Crystals that contain niobium: c-axis Drude plasma energy, basal-plane product of resistivity and mean free path, maximum zone-centre phonon frequency without LO shift and elastic constant C33

We calculate the c-axis Drude plasma energy, basal-plane product of resistivity and mean free path, maximum zone-centre phonon frequency without LO shift and elastic constant C33 of 9 crystals that contain niobium with r2SCAN in the unnamed code and collect the values in the table below.

<table>
<tr><th>crystal</th><th>c-axis Drude plasma energy (eV)</th><th>basal-plane product of resistivity and mean free path (×10⁻¹⁶ Ω m²)</th><th>max. phonon at Γ, no LO shift (cm⁻¹)</th><th>C33 (GPa)</th></tr>
<tr><td>TaNb (P4/nmm)</td><td>8.35</td><td>4.573</td><td>212.06</td><td>266.4</td></tr>
<tr><td>TiNb3 (P4/mmm)</td><td>6.28</td><td>4.468</td><td>229.98</td><td>196.9</td></tr>
<tr><td>NbRe2 (CdI2 type)</td><td>8.23</td><td>5.628</td><td>240.06</td><td>475.6</td></tr>
<tr><td>HfNbGe2 (P4/mmm)</td><td>4.81</td><td>14.510</td><td>250.61</td><td>317.9</td></tr>
<tr><td>Nb2AsP (P-6m2)</td><td>2.54</td><td>66.122</td><td>351.82</td><td>381.3</td></tr>
<tr><td>NbP (WC type)</td><td>2.63</td><td>54.904</td><td>366.16</td><td>408.5</td></tr>
<tr><td>Ta2NbN3 (P-6)</td><td>3.18</td><td>33.483</td><td>681.76</td><td>677.2</td></tr>
<tr><td>HfNbC2 (P-6m2)</td><td>3.19</td><td>10.871</td><td>682.42</td><td>660.1</td></tr>
<tr><td>Nb2WCN2 (P3m1)</td><td>1.32</td><td>46.640</td><td>710.40</td><td>826.3</td></tr>
</table>

Crystals with a higher maximum zone-centre phonon frequency without LO shift mostly have a higher elastic constant C33 as well. Compare Nb2AsP with NbRe2: Nb2AsP has the higher maximum zone-centre phonon frequency without LO shift (351.82 cm⁻¹ versus 240.06 cm⁻¹) but the lower elastic constant C33 (381.3 GPa versus 475.6 GPa). The maximum zone-centre phonon frequency without LO shift peaks at 710.40 cm⁻¹ for Nb2WCN2 and bottoms out at 212.06 cm⁻¹ for TaNb.